**Films with (11-20) faces and their calculated mean nearest-neighbour distance and surface energy**

For this numerical experiment the mean nearest-neighbour distance and surface energy of 20 films with (11-20) faces were calculated with MACE-MPA-0, using MACE, and the results are collected in the following table.

| crystal | crystal structure | film | mean nearest-neighbour distance (Å) | surface energy (J/m²) |
|---|---|---|---|---|
| NiS(11-20) | R3m | 9.4 Å | 2.176 | 0.50 |
| Ti2O(11-20) | CdI2 type | 7.4 Å | 2.064 | 1.83 |
| In2TlP3(11-20) | P3m1 | 8.4 Å | 2.550 | 0.48 |
| In2SbP(11-20) | R-3m | 4.0 Å | 2.681 | 0.30 |
| Si2GeC(11-20) | R3m | 5.2 Å | 2.011 | 0.86 |
| ZrTaC2(11-20) | R-3m | 9.6 Å | 2.179 | 2.96 |
| TiVC2(11-20) | R-3m | 9.0 Å | 2.034 | 2.85 |
| TaN(11-20) | WC type | 5.9 Å | 2.096 | 2.63 |
| AlInO3(11-20) | R3m | 6.5 Å | 1.892 | 1.10 |
| Na3Li3Sb2(11-20) | P3m1 | 7.6 Å | 2.925 | 0.35 |
| ZnTe(11-20) | wurtzite | 4.4 Å | 2.618 | 0.15 |
| CuPt(11-20) | R-3m | 5.4 Å | 2.584 | 1.82 |
| LiOsO3(11-20) | R-3c | 10.2 Å | 1.895 | 1.26 |
| In3SbAsP(11-20) | P3m1 | 6.5 Å | 2.626 | 0.43 |
| GaBSb2(11-20) | R3m | 6.1 Å | 2.274 | 0.25 |
| KSbO3(11-20) | R-3 | 11.0 Å | 2.117 | 0.55 |
| In3Sb2As(11-20) | P3m1 | 4.5 Å | 2.728 | 0.33 |
| Cd4TeS3(11-20) | R-3m | 9.7 Å | 2.687 | 0.38 |
| HfTaC2(11-20) | R-3m | 8.0 Å | 2.171 | 3.04 |
| BeGeAsP(11-20) | R3m | 3.8 Å | 2.231 | 0.63 |

The mean nearest-neighbour distance and the surface energy broadly move in opposite directions, so that crystals whose mean nearest-neighbour distance is larger usually have a lower surface energy. An exception to the trend appears when ZrTaC2(11-20) is compared with Si2GeC(11-20). The mean nearest-neighbour distance of ZrTaC2(11-20), 2.179 Å, is larger than that of Si2GeC(11-20), 2.011 Å, and still its surface energy is higher, 2.96 J/m² against 0.86 J/m². A second departure from this tendency appears for HfTaC2(11-20) and AlInO3(11-20): although HfTaC2(11-20) has the larger mean nearest-neighbour distance (2.171 Å against 1.892 Å), its surface energy of 3.04 J/m² is higher than the 1.10 J/m² found for AlInO3(11-20). Within the table, Na3Li3Sb2(11-20) has the largest mean nearest-neighbour distance, at 2.925 Å, while AlInO3(11-20) has the smallest, at 1.892 Å.